## Calculated maximum shift of a host atom and outward shift of the neighbours for sulfur vacancies

For 10 sulfur vacancies, the maximum shift of a host atom and outward shift of the neighbours were calculated with Stillinger-Weber in LAMMPS 22 Jul 2025 and collected in the table below.

| crystal | crystal structure | defect | max. shift of a host atom (Å) | mean outward shift of neighbours (Å) |
|---|---|---|---|---|
| Zn3CdSe2S2 | Cm | S vacancy (next to 3 Cd and 1 Zn), +2.4% biaxial strain in the (11-20) plane, cell of 31 atoms | 0.09 | -0.003 |
| Cd3SeS2 | P31m | S vacancy (site 2 of 2), cell of 35 atoms | 0.04 | -0.014 |
| CdZnS2 | P-4m2 | S vacancy, cell of 31 atoms | 0.08 | -0.016 |
| ZnCdSeS | Pmm2 | S vacancy, +0.75% biaxial strain in the (100) plane, cell of 31 atoms | 0.12 | 0.052 |
| Zn7HgTe2S6 | P3m1 | S vacancy (site 3 of 6), cell of 47 atoms | 0.08 | -0.073 |
| ZnHgS2 | Cm | S vacancy (next to 3 Hg and 1 Zn), +0.5% biaxial strain in the (10-10) plane, cell of 31 atoms | 0.35 | -0.203 |
| Zn2CdS3 | P3m1 | S vacancy (site 4 of 6), cell of 35 atoms | 0.28 | -0.263 |
| Zn6SeS5 | P3m1 | S vacancy (site 4 of 5), cell of 35 atoms | 0.06 | -0.034 |
| Zn3Cd4SeS6 | R3m | S vacancy (site 5 of 6), cell of 41 atoms | 0.10 | 0.075 |
| Zn3HgS4 | Pm | S vacancy (site 3 of 4), +2% biaxial strain in the (010) plane, cell of 31 atoms | 0.09 | 0.073 |

The largest maximum shift of a host atom was calculated for the S vacancy in ZnHgS2, at 0.35 Å, and the smallest maximum shift of a host atom for the S vacancy in Cd3SeS2, at 0.04 Å. The outward shift of the neighbours and the maximum shift of a host atom showed no evident connection among these crystals. A mean maximum shift of a host atom of 0.08 Å was found for the 5 crystals that contain selenium, compared with 0.18 Å for the remainder.